The table lists the lattice parameter a, linear thermal expansion coefficient at 300 K and entropy at 298 K of 9 crystals of space group I-42m that contain arsenic. All values were calculated with PBEsol in VASP 6.6.1.

| crystal | a (Å) | linear thermal expansion at 300 K (×10⁻⁶/K) | entropy at 298 K (J/(K·mol of atoms)) |
|---|---|---|---|
| Al4SbAs3 | 5.81 | 3.50 | 29.38 |
| GaAl3As4 | 5.68 | 3.95 | 29.25 |
| Na4Mg3ZnAs4 | 6.09 | 22.41 | 34.75 |
| In4AsP3 | 5.93 | 4.19 | 34.20 |
| In4SbAs3 | 6.20 | 4.79 | 40.76 |
| AlGa2InAs4 | 5.77 | 5.01 | 33.51 |
| Na4MgZn3As4 | 5.91 | 22.16 | 36.27 |
| Ga4SbAs3 | 5.78 | 5.93 | 34.77 |
| AlIn3As4 | 5.98 | 4.34 | 36.46 |

Crystals with a larger lattice parameter a mostly have a higher entropy at 298 K as well. The trend has exceptions. One is Na4Mg3ZnAs4. Its lattice parameter a is 6.09 Å, above the 5.91 Å of Na4MgZn3As4. But its entropy at 298 K, 34.75 J/(K·mol of atoms), is lower than the 36.27 J/(K·mol of atoms) of Na4MgZn3As4. Likewise, In4AsP3 does not follow the trend when set beside Ga4SbAs3. It has a larger lattice parameter a (5.93 Å against 5.78 Å). Yet its entropy at 298 K is lower (34.20 J/(K·mol of atoms) against 34.77 J/(K·mol of atoms)). Split the table in two. The 3 crystals that contain gallium have a mean lattice parameter a of 5.74 Å. The rest have 5.99 Å.